This data set contains 10 films that contain nickel. For each, MACE with MACE-MPA-0 provides the calculated surface energy and mean nearest-neighbour distance.

| crystal | crystal structure | film | surface energy (J/m²) | mean nearest-neighbour distance (Å) |
|---|---|---|---|---|
| Ta2Ni(101) | I4/mcm | 9.6 Å | 2.477 | 2.551 |
| NiRu(10-10) | R-3m | 6.0 Å | 2.421 | 2.524 |
| Al2CoNi(100) | P2_1 | 4.6 Å | 1.878 | 2.380 |
| VNiPt(110) | Pmmm | 4.3 Å | 1.728 | 2.430 |
| ZrNiSi2(100) | Pmn2_1 | 7.7 Å | 1.573 | 2.420 |
| Co2NiSi6(11-20) | P-3m1 | 7.6 Å | 1.463 | 2.298 |
| AlNi2As(100) | Pmn2_1 | 10.6 Å | 1.341 | 2.356 |
| NiSi2(111) | fluorite | 15.6 Å | 1.139 | 2.327 |
| NiAsP(010) | Pca2_1 | 11.1 Å | 0.619 | 2.271 |
| ZnNiS4(010) | P2_1/c | 8.6 Å | 0.237 | 2.191 |

As a rule, though not without exceptions, the mean nearest-neighbour distance is larger where the surface energy is higher. Al2CoNi(100) and VNiPt(110) run against this tendency: Al2CoNi(100) has the higher surface energy (1.878 J/m² against 1.728 J/m²), yet its mean nearest-neighbour distance is smaller (2.380 Å against 2.430 Å). At 2.477 J/m², the surface energy of Ta2Ni(101) is the highest in the table. ZnNiS4(010) sits at the other end with 0.237 J/m².